Crystals of two elements: basal-plane product of resistivity and mean free path and mean nearest-neighbour distance

For this exercise, 7 crystals of two elements were calculated with PBEsol in VASP, and the table gives their basal-plane product of resistivity and mean free path and mean nearest-neighbour distance.

| crystal | structure | basal-plane product of resistivity and mean free path (×10⁻¹⁶ Ω m²) | mean nearest-neighbour distance (Å) |
|---|---|---|---|
| NiCu | WC type | 5.7 | 2.47 |
| Al3Ni | R-3m | 11.2 | 2.54 |
| CuAu2 | I4/mcm | 9.0 | 2.55 |
| Ti2Pd | P4/nmm | 7.2 | 2.65 |
| CuAu2 | I4/mmm | 8.2 | 2.66 |
| RuMo | R-3m | 4.2 | 2.73 |
| BaAu2 | P6/mmm | 19.2 | 3.00 |

Of the crystals in the table, BaAu2 has the largest mean nearest-neighbour distance, 3.00 Å, and NiCu the smallest, 2.47 Å. In this table, the basal-plane product of resistivity and mean free path and the mean nearest-neighbour distance show no clear relation.